## Table of crystals that contain arsenic with minimum optical phonon frequency and density

Here are 8 crystals that contain arsenic with their minimum optical phonon frequency and density. These values come from PBEsol calculations run in the unnamed code.

| crystal | structure | min. optical phonon at Γ (cm⁻¹) | density (g/cm³) |
|---|---|---|---|
| Ni5GeAs | P4/mmm | 143 | 8.86 |
| OsAs2 | Pnnm | 130 | 11.20 |
| Ga2AsN | P-4m2 | 103 | 5.79 |
| GaBAs2 | R3m | 82 | 5.33 |
| Mg3Fe3As4 | P-43m | 82 | 4.96 |
| Al5GaAs6 | Pmm2 | 60 | 3.97 |
| In4SbAs2P | Cm | 35 | 5.46 |
| InAgAsCl | P3m1 | 24 | 5.06 |

Of all the entries, Al5GaAs6 has the lowest density (3.97 g/cm³), while OsAs2 has the highest (11.20 g/cm³). On the whole, density and minimum optical phonon frequency rise together here. Where the density is higher, the minimum optical phonon frequency is usually higher as well.

Compare In4SbAs2P with Mg3Fe3As4. Although In4SbAs2P has the higher density, 5.46 g/cm³ against 4.96 g/cm³, its minimum optical phonon frequency of 35 cm⁻¹ is lower than that of Mg3Fe3As4, 82 cm⁻¹. Splitting the table helps here: 3 crystals contain gallium, with a mean density of 5.03 g/cm³, while the others average 7.11 g/cm³.